# Computed band gaps: crystals that contain iodine

The table lists band gaps for 6 crystals that contain iodine, calculated with PBEsol+D3(BJ) in PySCF. All crystal structures had been relaxed with PBE+D3(BJ) before these calculations. The column of mean atomic mass needs no calculation, since the formula fixes it.

```
crystal    structure  band gap (eV)  mean atomic mass (u)
Ag2ICl          P4mm           1.08                    95
Ag4I2BrCl       I4mm           0.85                   100
Ag2IBr          P4mm           0.82                   106
SbI3             R-3           1.95                   126
BiSbI6            R3           2.06                   137
BiI3             R-3           2.27                   147
```

Of all entries, BiI3 has the largest band gap, at 2.27 eV, and Ag2IBr the smallest, at 0.82 eV. A higher mean atomic mass mostly goes with a larger band gap. Compared with Ag2ICl, Ag2IBr has a higher mean atomic mass (106 u, 95 u) and still a smaller band gap (0.82 eV, 1.08 eV). Averaged over the 3 crystals that contain silver, the band gap is 0.92 eV. For the rest it is 2.09 eV.